The following table gathers 11 crystals that contain cobalt, together with their degrees of spin polarisation near the Fermi level as calculated at the PBEsol level in GPAW. The column with the mean atomic mass is derived from the formula and does not come from the calculations.

```
crystal,structure,degree of spin polarisation (%),mean atomic mass (u)
MnCo3,R-3m,39.6,58
Co3Cu5,Im-3m,67.6,62
CoNiCu2,I-4m2,71.7,61
MnCoO3,R-3,54.3,32
CoNi2Cu,I-4m2,68.0,60
Fe2Co5Pt3,P3m1,54.9,99
FeCo3Ni3Pd,P4mm,67.4,64
La2TiCoS6,Fm-3m,29.4,58
Co2NiCu,P-6m2,63.2,60
Al2Co,P-3m1,3.3,38
FeCo3,Pmm2,42.9,58
```

The degree of spin polarisation near the Fermi level is highest for CoNiCu2, at 71.7 %, and lowest for Al2Co, at 3.3 %. On the whole, the mean atomic mass rises along with the degree of spin polarisation near the Fermi level: where the degree of spin polarisation near the Fermi level is higher, the mean atomic mass is usually higher too. Contrary to this tendency, CoNi2Cu has a higher degree of spin polarisation near the Fermi level than Fe2Co5Pt3 (68.0 % against 54.9 %), while its mean atomic mass is lower (60 u against 99 u). MnCoO3 and Fe2Co5Pt3 have nearly equal degrees of spin polarisation near the Fermi level, 54.3 % and 54.9 %, yet quite different mean atomic masses, 32 u and 99 u. A mean degree of spin polarisation near the Fermi level of 67.6 % is found for the 4 crystals that contain copper, against 41.7 % for all the others.